Crystals of four elements: formation energy, mean nearest-neighbour distance and effective hole mass

The table below lists the formation energy, mean nearest-neighbour distance and effective hole mass of 10 crystals of four elements, all of which I calculated with LDA in CP2K 2026.2.

```
crystal      structure  formation energy (eV/atom)  mean nearest-neighbour distance (Å)  hole mass (mₑ)
ZnCdHgTe3         Imm2                     −0.3016                                 2.71             0.1
Al2GaIn2Sb5       Imm2                     −0.1467                                 2.66             0.1
CaAlAsO         P6_3mc                     −2.0160                                 2.06             0.3
Ca2Mg4Te3S3       C2/m                     −1.3555                                 2.78             0.4
ZrTiSn2O6         I4mm                     −2.5956                                 1.99             0.4
MgSn3C4N8         R-3m                     −0.1229                                 1.52             0.5
YScGaN3             Cm                     −1.5198                                 2.03             0.5
Al2In2BN5          R3m                     −0.7225                                 1.82             0.6
LaYGa2O6           R32                     −2.9772                                 2.02             1.6
YAlIn2N4          Ama2                     −0.9342                                 1.99             3.2
```

- On the whole, the effective hole mass is smaller where the mean nearest-neighbour distance is larger.
- Compare LaYGa2O6 and MgSn3C4N8. Although the mean nearest-neighbour distance of LaYGa2O6 (2.02 Å) is larger than that of MgSn3C4N8 (1.52 Å), the effective hole mass of LaYGa2O6 (1.6 mₑ) is larger than that of MgSn3C4N8 (0.5 mₑ).
- No crystal here exceeds the mean nearest-neighbour distance of Ca2Mg4Te3S3, which is 2.78 Å, and none falls below that of MgSn3C4N8, which is 1.52 Å.